# Calculated mean nearest-neighbour distance, density and formation energy of crystals of three elements

For 8 crystals of three elements, the mean nearest-neighbour distance, density and formation energy listed here come from calculations with HSE06, carried out in the unnamed plane-wave code. Unlike the other columns, the mean atomic mass needs no calculation of this kind, since it comes straight from the formula.

```
crystal,mean nearest-neighbour distance (Å),density (g/cm³),formation energy (eV/atom),mean atomic mass (u)
ZrCoGe2 (P4/nmm),2.54,7.74,-0.463,73.9
HfNiSi2 (Pmn2_1),2.43,8.72,-0.597,73.3
TaV2N3 (R32),2.09,9.80,-1.289,54.1
Ru3WO8 (Immm),1.90,8.01,-1.317,51.3
ScTaN2 (P6_3/mmc),2.20,9.92,-1.806,63.5
ZrTiO2 (P321),2.09,6.19,-2.698,42.8
ScTiO3 (Pmn2_1),2.05,4.81,-3.262,28.2
Y7ScO12 (Pm),2.22,5.67,-3.585,43.0
```

There is a general trend linking the two properties. Crystals whose formation energy is higher mostly have a mean atomic mass that is higher too. TaV2N3 and ScTaN2 go against the tendency: TaV2N3 has the higher formation energy of the two (−1.289 eV/atom against −1.806 eV/atom), while its mean atomic mass is lower (54.1 u against 63.5 u). Y7ScO12 has the lowest formation energy in the table (−3.585 eV/atom), and ZrCoGe2 the highest (−0.463 eV/atom).